The ionisation energy, minimum direct gap and electron affinity of films with (110) faces from calculation

For each of 15 films with (110) faces, the table gives the ionisation energy, minimum direct gap and electron affinity as calculated with PBEsol in GPAW 26.7.0. I took the structures from an earlier relaxation with r2SCAN.

| crystal | crystal structure | film | ionisation energy (eV) | minimum direct gap (eV) | electron affinity (eV) |
|---|---|---|---|---|---|
| SnSiO4(110) | C222_1 | 10.2 Å | 8.201 | 2.75 | 5.670 |
| HfSnO4(110) | I4_1md | 9.6 Å | 7.917 | 2.31 | 5.606 |
| LiCl(110) | rock salt | 19.7 Å | 6.425 | 5.23 | 1.192 |
| Li3ICl2(110) | I4/mmm | 8.2 Å | 6.380 | 5.05 | 1.385 |
| AlN(110) | zinc blende | 6.2 Å | 5.748 | 2.74 | 3.223 |
| BeSiAs2(110) | I-42d | 3.8 Å | 5.577 | 1.47 | 4.231 |
| ZnTe(110) | zinc blende | 4.4 Å | 5.381 | 2.53 | 2.909 |
| Ba2YNbO6(110) | Fm-3m | 12.0 Å | 5.231 | 2.55 | 2.676 |
| LiInO2(110) | I4_1/amd | 7.7 Å | 5.227 | 1.50 | 3.874 |
| CaC2(110) | I4/mmm | 16.2 Å | 4.978 | 1.53 | 3.630 |
| MgTe(110) | rock salt | 8.4 Å | 4.960 | 0.92 | 4.081 |
| InSb(110) | zinc blende | 4.7 Å | 4.713 | 1.42 | 3.590 |
| Na2Se(110) | antifluorite | 9.7 Å | 4.615 | 2.11 | 2.564 |
| Pb2SeS(110) | P4/mmm | 12.0 Å | 4.449 | 1.18 | 3.268 |
| TiRhAs(110) | half-Heusler | 8.2 Å | 4.235 | 0.15 | 4.082 |

The largest minimum direct gap in the table belongs to LiCl(110) (5.23 eV), the smallest to TiRhAs(110) (0.15 eV). Crystals with a larger minimum direct gap mostly have a higher ionisation energy as well. Against this trend, AlN(110) has an ionisation energy of 5.748 eV, which is lower than the 7.917 eV of HfSnO4(110), although its minimum direct gap of 2.74 eV is larger than the 2.31 eV of HfSnO4(110). Averaged over the 3 crystals that contain lithium, the minimum direct gap is 3.93 eV. For the rest it is 1.80 eV.